# Substitution energy, change in volume per atom and distance to the site's neighbours of point defects in crystals that contain sulfur

The table below lists the substitution energy, change in volume per atom and distance to the site's neighbours of 7 point defects in crystals that contain sulfur, as calculated with PBEsol in the unnamed code.

| crystal | crystal structure | defect | substitution energy (eV) | change in volume (%) | mean distance to neighbours (Å) |
|---|---|---|---|---|---|
| Zr2S | CdI2 type | Te-doped, cell of 27 atoms | 3.31 | 2.516 | 2.7191 |
| Cu2ZnSnS4 | I-42m | Ag-doped, cell of 40 atoms | 0.49 | 1.386 | 2.4672 |
| TiS | WC type | W-doped, cell of 36 atoms | 2.72 | −0.271 | 2.4545 |
| PdS | P4_2/m | Cl-doped, cell of 32 atoms | 0.53 | 0.701 | 2.4059 |
| Cu2GeSe2S | Cmc2_1 | N-doped, cell of 36 atoms | 1.19 | −3.049 | 1.9365 |
| KCSN | Pbcm | O-doped, cell of 32 atoms | −0.68 | −0.094 | 1.2266 |
| ScTlS2 | P6_3/mmc | Sn-doped, +1% biaxial strain in the (0001) plane, cell of 32 atoms | 4.18 | 0.371 | 2.6467 |

At the upper end of the range of substitution energies stands Sn-doped ScTlS2 with 4.18 eV, and at the lower end O-doped KCSN with −0.68 eV. As a rule, those crystals whose distance to the site's neighbours is larger also have a substitution energy that is higher. Not every pair follows the trend. Ag-doped Cu2ZnSnS4, whose distance to the site's neighbours is larger than that of N-doped Cu2GeSe2S (2.4672 Å versus 1.9365 Å), has a substitution energy of 0.49 eV, which is lower than the 1.19 eV found for N-doped Cu2GeSe2S. With distances to the site's neighbours of 2.4672 Å and 2.4545 Å, Ag-doped Cu2ZnSnS4 and W-doped TiS are almost alike in this respect, whereas their substitution energies, 0.49 eV and 2.72 eV, are clearly apart. The energies listed refer to neutral defects and to exchange of atoms with the pure elements.